Computed values of transverse speed of sound and longitudinal speed of sound for crystals that contain caesium

The following table contains calculated transverse speed of sound and longitudinal speed of sound for 8 crystals that contain caesium. The calculations used rev-vdW-DF2 as implemented in CP2K 2026.2.

```
crystal	transverse speed of sound (km/s)	longitudinal speed of sound (km/s)
CsRbPdIBr5 (Imm2)	1.246	2.3
CsSr4 (R-3m)	1.371	2.4
CsF (rock salt)	1.610	3.0
CsSrBr2Cl (Pm)	1.641	3.1
CsSrBrCl2 (P4mm)	1.704	3.2
CsCdBr3 (cubic perovskite)	1.738	3.2
CsRbCd2Br6 (Fm-3m)	1.738	3.2
CsRbNaScF6 (P4/nmm)	2.543	4.3
```

The table shows a tendency for the longitudinal speed of sound to rise with the transverse speed of sound. The longitudinal speed of sound ranges from 2.3 km/s for CsRbPdIBr5 to 4.3 km/s for CsRbNaScF6.